The table lists gap between filled and empty levels and maximum atomic spin moment for 6 point defects in crystals that contain tellurium. I calculated every value with HSE06, running VASP. The crystal structures were relaxed with LDA before these calculations.

| crystal | crystal structure | defect | gap between filled and empty levels (eV) | max. spin moment of an atom (μB) |
|---|---|---|---|---|
| Sb2TeSe2 | – | 12.5% Si, sheet | 0.23 | 0.169 |
| TaAu3Te2S2 | Cmm2 | Br-doped, −0.8% biaxial strain in the (010) plane, cell of 32 atoms | 0.02 | 0.185 |
| BaTe | rock salt | H interstitial, cell of 33 atoms | 0.88 | 0.186 |
| Al2CdTe4 | I-4 | Sb-doped, cell of 35 atoms | 0.75 | 0.217 |
| Cd2TeSe | P3m1 | Bi-doped, cell of 36 atoms | 0.24 | 0.258 |
| Mg3MnTe4 | P-4m2 | Mn interstitial, cell of 33 atoms | 1.05 | 4.367 |

Where the gap between filled and empty levels is larger, the maximum atomic spin moment tends to be larger too. The H interstitial in BaTe doesn't follow this. Its gap between filled and empty levels is larger than that of Bi-doped Cd2TeSe (0.88 eV against 0.24 eV), yet its maximum atomic spin moment, 0.186 μB, is smaller than the 0.258 μB of Bi-doped Cd2TeSe. In terms of maximum atomic spin moment, the range runs from 0.169 μB for Sb2TeSe2 with 12.5% Si up to 4.367 μB for the Mn interstitial in Mg3MnTe4.